## Calculated effective electron mass and band gap of crystals that contain arsenic

For 8 crystals that contain arsenic, the table gives the effective electron mass and band gap as calculated with PBEsol. The calculations were run in GPAW 26.7.0. Before these calculations, the structures had been relaxed with a different method, LDA. No calculation is involved in the mean atomic mass, which is obtained from the formula.

```
crystal             electron mass (mₑ)  band gap (eV)  mean atomic mass (u)
AlGa6InAs8 (I-42m)                0.04           0.68                 72.47
Al3In3As5P (P3m1)                 0.06           0.62                 69.25
PtAs2 (C2/c)                      0.11           0.35                114.97
PdAs2 (C2/c)                      0.21           0.35                 85.42
Al3GaSbAs3 (Cm)                   0.29           0.85                 62.15
B3SbAsP (Imm2)                    0.32           0.52                 43.35
ScAl2InAs4 (P3m1)                 0.90           0.55                 64.18
WAs2O7 (P2_1/c)                   1.11           2.64                 44.57
```

The two ends of the effective electron mass column are WAs2O7, whose value of 1.11 mₑ is the largest, and AlGa6InAs8, whose value of 0.04 mₑ is the smallest. The effective electron mass mostly runs against the mean atomic mass, so that a higher mean atomic mass tends to come with a smaller effective electron mass. One exception is PtAs2 compared with AlGa6InAs8: its mean atomic mass is higher, 114.97 u against 72.47 u, but its effective electron mass of 0.11 mₑ is larger than the 0.04 mₑ of AlGa6InAs8.